Density, band gap and volume per atom in crystals of space group C2/m that contain oxygen

For 13 crystals of space group C2/m that contain oxygen I give here the density, band gap and volume per atom. The values come from my own calculations with LDA, run in CP2K.

| crystal | density (g/cm³) | band gap (eV) | volume per atom (Å³) |
|---|---|---|---|
| La4Y2O9 | 6.531 | 3.8 | 14.87 |
| Y2InCu3O6 | 5.595 | 1.9 | 14.33 |
| V2Cd2O7 | 4.866 | 2.3 | 13.61 |
| In2O3 | 7.099 | 0.8 | 12.99 |
| AlIn3Cu4O8 | 6.252 | 0.5 | 12.51 |
| MgSb2O6 | 5.447 | 1.0 | 12.32 |
| MgAs2O6 | 4.178 | 2.3 | 11.93 |
| V2Zn2O7 | 4.476 | 1.8 | 11.62 |
| MgTiO3 | 3.556 | 3.6 | 11.22 |
| Co2CuBiO4 | 8.612 | 0.0 | 10.95 |
| MgP2O6 | 3.101 | 4.9 | 10.84 |
| V2ZnO6 | 4.673 | 2.0 | 10.39 |
| AlGa2Cu3O6 | 6.051 | 1.3 | 10.36 |

- I find the largest band gap for MgP2O6 and the smallest for Co2CuBiO4, at 4.9 eV and 0.0 eV respectively.
- A larger band gap mostly goes with a lower density in this table.
- The density of La4Y2O9 is higher than that of V2Zn2O7 (6.531 g/cm³ against 4.476 g/cm³), even though La4Y2O9 has the larger band gap (3.8 eV against 1.8 eV).
- The 4 crystals that contain copper have a mean band gap of 0.9 eV. The others average 2.5 eV.
- In the series MgP2O6 4.9 eV, MgAs2O6 2.3 eV, MgSb2O6 1.0 eV a single element is replaced by the next one down its group each time, and each replacement lowers the band gap.

Band gaps calculated with LDA are usually smaller than measured ones.